### Distance to the site's neighbours and maximum atomic spin moment for a set of point defects in crystals that contain zirconium

This table holds calculated distance to the site's neighbours and maximum atomic spin moment for 8 point defects in crystals that contain zirconium. The method is r2SCAN, the unnamed program.

| crystal | crystal structure | defect | mean distance to neighbours (Å) | max. spin moment of an atom (μB) |
|---|---|---|---|---|
| ZrHfTi2O8 | Cm | Al-doped, cell of 36 atoms | 1.9161 | 0.248 |
| Ba2ZrTiO6 | Fm-3m | V-doped, cell of 40 atoms | 2.0131 | 0.690 |
| Zr3GeO8 | Cmmm | N-doped, cell of 24 atoms | 2.1213 | 0.625 |
| ZrO2 | P2_1/c | 6.25% Ru | 2.1489 | 1.259 |
| ZrNi2Si2 | I4/mmm | Co-doped, cell of 25 atoms | 2.2546 | 1.134 |
| ZrHf3O8 | Amm2 | Y-doped, cell of 24 atoms | 2.2795 | 0.435 |
| ZrOs | CsCl type | 6.25% Co | 2.8135 | 1.732 |
| ScZrGa2Ge2 | Amm2 | Mn-doped, cell of 36 atoms | 2.9119 | 3.753 |

The maximum atomic spin moment ranges from 0.248 μB for Al-doped ZrHfTi2O8 to 3.753 μB for Mn-doped ScZrGa2Ge2. The maximum atomic spin moment mostly rises with the distance to the site's neighbours: a larger distance to the site's neighbours tends to mean a larger maximum atomic spin moment. Against this tendency, Y-doped ZrHf3O8 has a larger distance to the site's neighbours than V-doped Ba2ZrTiO6 (2.2795 Å against 2.0131 Å) and yet a smaller maximum atomic spin moment (0.435 μB against 0.690 μB). For the 5 crystals that contain oxygen, the mean maximum atomic spin moment is 0.651 μB. For the rest it is 2.206 μB.